**Crystals of space group P6/mmm that contain silicon: calculated Debye temperature, lattice parameter a and density**

I ran PET-OMat-S calculations in UPET for 10 crystals of space group P6/mmm that contain silicon and collected their Debye temperature, lattice parameter a and density in the table below.

<table>
<tr><th>crystal</th><th>elastic Debye temperature (K)</th><th>a (Å)</th><th>density (g/cm³)</th></tr>
<tr><td>TiFe6Si6</td><td>568</td><td>4.8515</td><td>5.8</td></tr>
<tr><td>ZrFe6Si6</td><td>553</td><td>4.8952</td><td>6.2</td></tr>
<tr><td>TiCo6Si6</td><td>664</td><td>4.8585</td><td>6.2</td></tr>
<tr><td>ZrCo6Si6</td><td>630</td><td>4.8969</td><td>6.5</td></tr>
<tr><td>LaFe3Si2</td><td>394</td><td>5.3295</td><td>6.8</td></tr>
<tr><td>LaPd2Si3</td><td>295</td><td>5.4043</td><td>6.9</td></tr>
<tr><td>HfFe6Si6</td><td>505</td><td>4.8819</td><td>7.1</td></tr>
<tr><td>TaFe6Si6</td><td>507</td><td>4.8589</td><td>7.3</td></tr>
<tr><td>ThRu3Si2</td><td>419</td><td>5.6407</td><td>9.9</td></tr>
<tr><td>LaOs3Si2</td><td>317</td><td>5.6341</td><td>12.4</td></tr>
</table>

Of all entries, LaOs3Si2 shows the highest density (12.4 g/cm³), while TiFe6Si6 shows the lowest density (5.8 g/cm³). Crystals with a higher Debye temperature tend to have a lower density, though not in every case.

Not every crystal fits. Compared with LaFe3Si2, TaFe6Si6 has a higher Debye temperature (507 K versus 394 K) but a higher density (7.3 g/cm³ versus 6.8 g/cm³). The density goes up step by step in TiFe6Si6 5.8 g/cm³, ZrFe6Si6 6.2 g/cm³, HfFe6Si6 7.1 g/cm³, as one element is exchanged for the element below it in the same group.